### Outward shift of the neighbours, maximum shift of a host atom and gap between filled and empty levels for point defects in crystals that contain hafnium

I calculated the outward shift of the neighbours, maximum shift of a host atom and gap between filled and empty levels of 10 point defects in crystals that contain hafnium with PBEsol, using VASP 6.6.1, and put the results in the table below.

| crystal | crystal structure | defect | mean outward shift of neighbours (Å) | max. shift of a host atom (Å) | gap between filled and empty levels (eV) |
|---|---|---|---|---|---|
| HfSnO4 | Cmmm | Sn-on-Hf antisite, cell of 24 atoms | 0.005 | 0.0 | 2.16 |
| Zr3HfO8 | Pmm2 | Hf-on-Zr antisite (site 1 of 2), cell of 24 atoms | −0.016 | 0.0 | 4.13 |
| HfPtSi | half-Heusler | Si vacancy, cell of 23 atoms | 0.076 | 0.1 | 0.00 |
| Zr3HfSi4S4 | I4mm | Zr vacancy (site 2 of 2), cell of 23 atoms | −0.016 | 0.1 | 0.00 |
| HfTiO4 | C2/m | Hf-on-Ti antisite, cell of 36 atoms | 0.078 | 0.1 | 2.87 |
| HfGe2SnO8 | Cmm2 | Hf-on-Ge antisite (site 2 of 2), cell of 24 atoms | 0.109 | 0.1 | 2.30 |
| ZrHfSi2O8 | I-4m2 | Hf-on-Si antisite (site 1 of 2), cell of 36 atoms | 0.226 | 0.2 | 4.74 |
| SrHfCu10 | P6/mmm | Cu vacancy (site 3 of 3), cell of 35 atoms | 0.065 | 0.3 | 0.00 |
| ZrHfO4 | P2_1/c | Zr vacancy, cell of 35 atoms | 0.167 | 0.4 | 0.00 |
| Zr2HfSiO8 | I-4 | Si-on-Zr antisite (8-fold site), cell of 24 atoms | −0.070 | 0.9 | 3.21 |

Taking only the 7 crystals that contain oxygen, the average gap between filled and empty levels is 2.77 eV. The remaining crystals average 0.00 eV. The maximum shift of a host atom tells you little about the gap between filled and empty levels in this table. I don't see a consistent pattern.